# The density and volume per atom of crystals that contain silver

For 12 crystals that contain silver I calculated the density and volume per atom with PBE, using the unnamed code, and the following table sets out the results. The mean atomic mass is taken from the formula, so it is not a calculated result like the rest of the table.

| crystal | structure | density (g/cm³) | mean atomic mass (u) | volume per atom (Å³) |
|---|---|---|---|---|
| CsAg | WC type | 3.5 | 120 | 56.8 |
| Sr6MgAg | R-3m | 2.8 | 82 | 49.5 |
| Ag3Cl2 | P6/mmm | 3.5 | 79 | 37.9 |
| CsAg2 | P6/mmm | 5.2 | 116 | 37.1 |
| AgInTe2 | chalcopyrite | 5.7 | 119 | 35.1 |
| AgBi2 | cubic Laves | 9.1 | 175 | 32.0 |
| Ca2Ag2O | Fd-3m | 4.0 | 62 | 25.8 |
| AgSi2 | P4/mmm | 3.6 | 55 | 24.9 |
| Ag2As | R-3m | 8.7 | 97 | 18.4 |
| Ta2Ag | R-3m | 14.3 | 157 | 18.2 |
| AgW2 | R-3m | 14.8 | 159 | 17.8 |
| AgSi | R-3m | 6.8 | 68 | 16.7 |

As a rough rule, the higher the density, the smaller the volume per atom, with some exceptions. Compare AgInTe2 and AgSi2. The density is 5.7 g/cm³ for AgInTe2 and 3.6 g/cm³ for AgSi2, the volume per atom 35.1 Å³ and 24.9 Å³. Here the crystal with the higher density has the larger volume per atom, contrary to the trend. Density is mass over volume per atom, so AgInTe2 can be denser than AgSi2 with more room per atom only because its atoms are heavier, at 119 u against 55 u. At one end of the range in volume per atom stands CsAg with 56.8 Å³, at the other AgSi with 16.7 Å³.